Using UPET with PET-MAD-S 1.6, we calculated the surface energy and mean nearest-neighbour distance of 8 films with (110) faces that contain phosphorus. The results are tabulated here.

| crystal | crystal structure | film | surface energy (J/m²) | mean nearest-neighbour distance (Å) |
|---|---|---|---|---|
| SnP(110) | I4mm | 13.5 Å | 0.51 | 2.593 |
| InP(110) | zinc blende | 12.5 Å | 0.72 | 2.530 |
| Ga3AsP2(110) | Cmc2_1 | 11.4 Å | 0.72 | 2.350 |
| Ba4P2O(110) | Cmce | 16.2 Å | 0.62 | 2.821 |
| Ga2InP3(110) | Cmc2_1 | 3.9 Å | 0.59 | 2.323 |
| NbP(110) | I4_1md | 7.1 Å | 2.21 | 2.451 |
| GaP(110) | zinc blende | 9.7 Å | 0.89 | 2.337 |
| WP2(110) | C2/m | 8.7 Å | 1.44 | 2.360 |

Within this table, surface energy gives little indication of mean nearest-neighbour distance. We find the smallest mean nearest-neighbour distance for Ga2InP3(110), 2.323 Å, and the largest for Ba4P2O(110), 2.821 Å.